**Crystals of three elements, calculated minimum optical phonon frequency, formation energy and shear modulus**

In the table, 14 crystals of three elements are given with their minimum optical phonon frequency, formation energy and shear modulus, which were obtained from PET-OMAD-S+D3(BJ) calculations in UPET.

```
crystal            min. optical phonon at Γ (cm⁻¹)  formation energy (eV/atom)  shear modulus (GPa)
WMo2Si6 (C222)                              166.06                       -0.64                  149
HfSi7C8 (Pm)                                 92.21                       -0.19                  125
LuInN2 (I4_1/amd)                           135.23                       -0.85                  122
YInN2 (I4_1/amd)                            126.92                       -0.97                  100
W2TeS3 (Pmn2_1)                              30.62                       -0.76                   52
WMo3S8 (Pmm2)                                37.99                       -1.08                   52
Al4GaP5 (Imm2)                               84.90                       -0.48                   43
ScIn2N3 (Cmc2_1)                             90.49                       -0.65                   42
MoTeSe (Pmma)                                31.01                       -0.47                   42
WPBr (R3m)                                  166.39                       -0.20                   42
Ga2InSb3 (P3m1)                              29.87                       -0.02                   23
Bi4Te3S3 (C2/m)                              31.16                       -0.32                   23
MgZn5Te6 (Pmm2)                              32.47                       -0.38                   20
Mg3TeSe2 (P6_3mc)                            21.95                       -1.02                   11
```

Of all crystals in the table, Mg3TeSe2 has the lowest shear modulus (11 GPa) and WMo2Si6 the highest (149 GPa). Crystals with a higher shear modulus tend to have a higher minimum optical phonon frequency as well. HfSi7C8 and WPBr go against this. Although the shear modulus of HfSi7C8 (125 GPa) is higher than that of WPBr (42 GPa), a lower minimum optical phonon frequency is obtained for HfSi7C8: 92.21 cm⁻¹ against 166.39 cm⁻¹. Likewise, W2TeS3 is found to have a higher shear modulus than ScIn2N3 (52 GPa and 42 GPa, respectively), yet a minimum optical phonon frequency that is lower (30.62 cm⁻¹ and 90.49 cm⁻¹).